For 7 crystals of space group I-42d that contain sulfur, the table gives the maximum zone-centre phonon frequency without LO shift, density and minimum optical phonon frequency as calculated with MACE-MPA-0. The calculations were run in MACE 0.3.16.

```
crystal  max. phonon at Γ, no LO shift (cm⁻¹)  density (g/cm³)  min. optical phonon at Γ (cm⁻¹)
GaAuS2                                 304.42              6.3                            −28.4
GaCuS2                                 329.16              4.3                             79.8
GeS2                                   350.58              3.0                             84.7
B2CS                                   716.16              2.9                            313.9
LiGaS2                                 358.43              2.8                            115.0
Al2CS                                  644.27              2.7                            148.3
LiBS2                                  654.26              2.3                            151.7
```

Of all the crystals here, GaAuS2 has the highest density (6.3 g/cm³), while LiBS2 has the lowest (2.3 g/cm³). The density and the minimum optical phonon frequency mostly move in opposite directions here: when the density is higher, the minimum optical phonon frequency tends to be lower. This does not hold for B2CS and Al2CS. Although B2CS has a higher density, 2.9 g/cm³ against 2.7 g/cm³, its minimum optical phonon frequency of 313.9 cm⁻¹ is higher than the 148.3 cm⁻¹ of Al2CS. On average, the density is 4.5 g/cm³ for the 3 crystals that contain gallium and 2.7 g/cm³ for the remaining ones.

A negative entry in the phonon frequencies is not an error. It marks an imaginary frequency, which means this form of the structure is not stable.